**Band gap, electron affinity and ionisation energy in films with (110) faces from calculations**

For 11 films with (110) faces, the band gap, electron affinity and ionisation energy were calculated with LDA. The calculations were done in VASP. The table shows the results. The atomic positions and cells were relaxed with HSE06 beforehand.

```
crystal        crystal structure    film  band gap (eV)  electron affinity (eV)  ionisation energy (eV)
Ba2Sn3O8(110)               C2/m   5.7 Å          2.018                     3.1                   5.152
CdZnS2(110)                I-42d   7.9 Å          1.833                     4.4                   6.228
HfO2(110)                 P2_1/c   3.6 Å          3.879                     3.0                   6.907
Ca2Ge3O8(110)               C2/m  10.3 Å          3.082                     3.8                   6.904
Sr2MgSb2(110)             Cmc2_1   9.2 Å          0.735                     2.6                   3.348
ZnMoO4(110)                 P2/c   3.6 Å          3.192                     4.7                   7.934
Mg3BN3(110)               P4/mmm   8.7 Å          0.588                     3.5                   4.128
MgF2(110)                 rutile  16.4 Å          5.816                     3.4                   9.207
CuBSe2(110)                I-42d   7.4 Å          1.214                     4.1                   5.327
ZrO2(110)                 P2_1/c  10.9 Å          3.722                     2.5                   6.238
MgZnSe2(110)               I-42d   8.2 Å          2.192                     4.0                   6.190
```

Among these crystals, the electron affinity is largest for ZnMoO4(110), with 4.7 eV. It is smallest for ZrO2(110), with 2.5 eV. I could not find a clear trend between the ionisation energy and the electron affinity in this table.

Of the crystals in the table, 3 contain zinc. Their mean electron affinity is 4.4 eV. The mean electron affinity of all others is 3.2 eV. The ionisation energy of ZrO2(110) (6.238 eV) is almost equal to that of MgZnSe2(110) (6.190 eV). Yet the electron affinity differs clearly, with 2.5 eV for ZrO2(110) and 4.0 eV for MgZnSe2(110).